The table lists minimum optical phonon frequency and maximum zone-centre phonon frequency without LO shift for 10 crystals that contain iridium. We compute every value with PET-OMat-S, running UPET 0.3.1.

```
crystal             min. optical phonon at Γ (cm⁻¹)  max. phonon at Γ, no LO shift (cm⁻¹)
HgIr3N (Pm-3m)                               -118.2                                   198
Cu2AgIr (P2/m)                                 68.0                                   235
PtIrMo6 (Pm-3)                                 93.0                                   253
TiCoIr2 (P4mm)                                 94.7                                   254
Ti2Ta2NiIr5 (P4mm)                             44.4                                   257
Ni2Cu2Ir (R-3m)                                70.7                                   266
TiIr4Mo (F-43m)                              -106.7                                   289
ZrCo5IrGe6 (Cmm2)                            -117.9                                   342
Al6CuPt3Ir2 (Cmmm)                             61.5                                   367
TiTa2IrO8 (Imm2)                              100.5                                   739
```

TiTa2IrO8 has the highest maximum zone-centre phonon frequency without LO shift in the table, 739 cm⁻¹, and HgIr3N has the lowest, 198 cm⁻¹. Minimum optical phonon frequency goes up and down with no clear relation to maximum zone-centre phonon frequency without LO shift in these crystals.

The table lists the phonon frequencies, and a minus sign marks an imaginary one. Any imaginary frequency tells us this form of the structure is unstable. Whether all of these crystals can be made is something these calculations do not show. A few exist only on paper.